The table below gives formation energy and elastic constant C11 for 11 crystals that contain selenium, calculated with r2SCAN+D4 using the unnamed code.

```
crystal     structure  formation energy (eV/atom)  C11 (GPa)
Al2SeS          P-6m2                     -0.9322     108.65
CsSe2O6         Fd-3m                     -0.7745     261.31
Ga2SeS          P-6m2                     -0.7458     112.41
Ga3InSe2S2       P3m1                     -0.7207      99.83
In2SeS          P-6m2                     -0.7079      74.21
In2SeS          P-3m1                     -0.7079      74.01
Ga4TeSe2S        P3m1                     -0.6112      98.86
Al2TeSe         P-6m2                     -0.5987      85.95
Ga2TeSe         P-6m2                     -0.5189      89.22
InCuSe2      P6_3/mmc                     -0.3668      66.82
BiSbSe3           R3m                     -0.3482      86.18
```

The elastic constant C11 ranges from 66.82 GPa for InCuSe2 to 261.31 GPa for CsSe2O6. The elastic constant C11 and the formation energy mostly move in opposite directions: a higher elastic constant C11 usually comes with a lower formation energy. Compare Ga2TeSe with In2SeS (P-3m1). Although Ga2TeSe has the higher elastic constant C11 (89.22 GPa, against 74.01 GPa), its formation energy of -0.5189 eV/atom is higher than the -0.7079 eV/atom of In2SeS (P-3m1). Not every group series is regular. In Al2SeS 108.65 GPa, Ga2SeS 112.41 GPa, In2SeS (P-6m2) 74.21 GPa, with one element moving down its group, the elastic constant C11 does not rise or fall steadily. The elastic constant C11 is almost the same for Al2TeSe (85.95 GPa) and BiSbSe3 (86.18 GPa), yet the formation energy differs clearly, -0.5987 eV/atom against -0.3482 eV/atom.